### Computed lattice parameter a and effective hole mass of crystals of space group P6_3mc

This table holds calculated lattice parameter a and effective hole mass for 14 crystals of space group P6_3mc. The calculations used rev-vdW-DF2 and were run in VASP.

| crystal | a (Å) | hole mass (mₑ) |
|---|---|---|
| HgPbSeS | 4.15 | 1.525 |
| MgPbSeS | 4.05 | 0.702 |
| MgIn2S4 | 3.99 | 1.547 |
| Ga2TeSe | 3.96 | 0.191 |
| ZnPbSeS | 3.94 | 0.511 |
| GaSe | 3.79 | 0.191 |
| GaInS2 | 3.74 | 0.289 |
| SnS2 | 3.69 | 1.061 |
| ZrS2 | 3.66 | 0.766 |
| PtS2 | 3.56 | 1.436 |
| MoTeSe | 3.42 | 1.176 |
| WTeSe | 3.42 | 1.023 |
| SnO2 | 3.24 | 1.514 |
| WSeS | 3.23 | 0.775 |

- MgIn2S4 and Ga2TeSe have nearly the same lattice parameter a (3.99 Å and 3.96 Å) but clearly different values of the effective hole mass (1.547 mₑ and 0.191 mₑ).
- The effective hole mass does not follow the lattice parameter a in any clear way here.
- The mean effective hole mass is 0.224 mₑ for the 3 crystals that contain gallium and 1.094 mₑ for all other crystals in the table.